# Calculated elastic constant C11, elastic constant C33 and volume per atom for crystals of space group P3m1

Listed below are the elastic constant C11, elastic constant C33 and volume per atom of 11 crystals of space group P3m1. The values were calculated with SevenNet 0.13.0 at the SevenNet-l3i5 level.

```
crystal     C11 (GPa)  C33 (GPa)  volume per atom (Å³)
TiTa2V5C4      315.80      325.8                12.080
ScAlN2         260.09      195.2                12.581
Al3NiRh        214.39      260.7                14.791
ScBN2          182.83      324.1                10.101
LaScO3         162.50      100.3                14.245
TaSi7Ge4C4     155.69      173.6                15.118
Al2InP3        120.67      147.6                22.521
AlGa2As3       105.40      112.8                23.777
Zn3CdSe2S2      82.61      110.5                23.313
MgCd2S3         78.15       82.4                25.138
HgPbSe2         41.92       50.1                35.416
```

With 35.416 Å³, the volume per atom of HgPbSe2 is the largest in the set. The smallest volume per atom, 10.101 Å³, is calculated for ScBN2. In most cases, the volume per atom is smaller where the elastic constant C11 is higher. An exception is provided by ScAlN2 and ScBN2: ScAlN2 has the higher elastic constant C11 (260.09 GPa against 182.83 GPa), yet its volume per atom is larger (12.581 Å³ against 10.101 Å³). For the 3 crystals that contain scandium, the volume per atom averages 12.309 Å³, against 21.519 Å³ for all other entries.